Below you'll find elastic constant C11, transverse speed of sound and shear modulus for 13 crystals of space group P-4m2. These are calculated values (PET-OMat-S, run in UPET 0.3.1).

```
crystal,C11 (GPa),transverse speed of sound (km/s),shear modulus (GPa)
Li2VSe2,46,1.8,11.08
MgZnTe2,64,1.9,16.24
In6Sb5N,70,1.8,18.52
Ge2SnPb,77,1.9,22.76
Ni2PCl,111,2.2,22.83
YGaN2,211,2.6,34.63
GaAlP2,152,3.9,48.44
MnCoPd3Pt3,226,2.2,66.19
Li12ReMoN8,179,4.3,68.39
InAlN2,286,3.9,80.39
Mn4Co2SiGe,354,3.6,101.42
MnFeNi3Ir3,257,2.8,110.47
SiC3,606,8.6,242.63
```

The highest shear modulus here belongs to SiC3, at 242.63 GPa. The lowest shear modulus belongs to Li2VSe2, at 11.08 GPa. There is a general tendency for the elastic constant C11 to be higher where the shear modulus is higher, with some exceptions. A case that breaks the pattern is GaAlP2. Its shear modulus is higher than that of YGaN2 (48.44 GPa vs. 34.63 GPa), and still its elastic constant C11 is lower, 152 GPa against 211 GPa for YGaN2.